# Table of density of states near the Fermi level, lattice parameter a and Fermi velocity for crystals with the rock-salt structure

Listed below are the density of states near the Fermi level, lattice parameter a and Fermi velocity of 11 crystals with the rock-salt structure. All values were calculated with r2SCAN using VASP.

```
crystal  DOS within 0.2 eV of the Fermi level (states/eV per atom)  a (Å)  mean Fermi velocity (×10⁵ m/s)
HoTe                                                           2.4  6.197                           1.323
HoSe                                                           2.0  5.770                           1.512
HoS                                                            1.6  5.519                           1.816
YHg                                                            1.1  6.118                           4.239
NbAs                                                           0.9  5.256                           5.698
CoSi                                                           0.6  4.629                           4.949
ZrSb                                                           0.6  5.846                           6.097
TlSe                                                           0.6  6.014                           7.738
LaO                                                            0.5  5.143                           7.158
GeAs                                                           0.3  5.376                          15.619
PdH                                                            0.2  4.107                           7.930
```

Where the density of states near the Fermi level is higher, the Fermi velocity is usually lower. An exception is NbAs: its density of states near the Fermi level is higher than that of CoSi (0.9 states/eV per atom against 0.6 states/eV per atom), yet its Fermi velocity is higher (5.698 ×10⁵ m/s against 4.949 ×10⁵ m/s).